Mean nearest-neighbour distance and band gap for a set of crystals of space group Fmm2 that contain nitrogen

Below are mean nearest-neighbour distance and band gap for 12 crystals of space group Fmm2 that contain nitrogen, as obtained from calculations with r2SCAN in VASP 6.6.1.

```
crystal,mean nearest-neighbour distance (Å),band gap (eV)
TaNb3N4,2.22,0.000
Nb4C3N,2.25,0.000
Hf4TaNb2VN8,2.20,0.000
Ta5V3N8,2.15,0.000
WMo3N4,2.16,0.000
Al8SbAs4PN2,2.28,0.820
Sc4AlGaIn2N8,2.18,1.839
La3GeN3O2,2.14,2.302
Y3GeN3O2,2.05,2.724
Na4P3C4N,1.83,2.781
Lu3GeN3O2,2.02,3.011
Na4PC4N3,1.69,3.569
```

With almost equal mean nearest-neighbour distance values, 2.16 Å for WMo3N4 and 2.14 Å for La3GeN3O2, the two differ clearly in band gap: 0.000 eV against 2.302 eV. Crystals with a larger mean nearest-neighbour distance tend to have a smaller band gap.

The tendency does not hold for Al8SbAs4PN2 compared with Hf4TaNb2VN8. With mean nearest-neighbour distance values of 2.28 Å and 2.20 Å, their band gaps are 0.820 eV and 0.000 eV, so the band gap of Al8SbAs4PN2 is larger. Sc4AlGaIn2N8 and Ta5V3N8 also depart from the tendency. Sc4AlGaIn2N8 has the larger mean nearest-neighbour distance, 2.18 Å compared with 2.15 Å, but its band gap of 1.839 eV is larger than the 0.000 eV of Ta5V3N8.

Limitation: calculations like these say nothing about whether every crystal listed can be made. Several exist only on paper.